The following table gives band gaps for 7 crystals that contain iodine. The values were obtained from LAK calculations performed with VASP 6.6.1. All calculations start from geometries previously relaxed with PBE. Unlike the other columns, the mean atomic mass is determined by the formula alone.

```
crystal,structure,mean atomic mass (u),band gap (eV)
K4I3Cl,Pm-3m,71.6,4.48
BaLi2I4,P-42m,94.1,3.95
Li2HgI4,P-42m,103.2,2.06
Ca4SbPI2,C2/m,70.9,1.45
Mg2AsI,R3m,62.6,1.44
Mg2CdPI2Cl,P4/mmm,68.7,0.00
Au2PTe3I2,Pm,132.7,0.00
```

For these crystals, mean atomic mass and band gap vary largely independently of one another.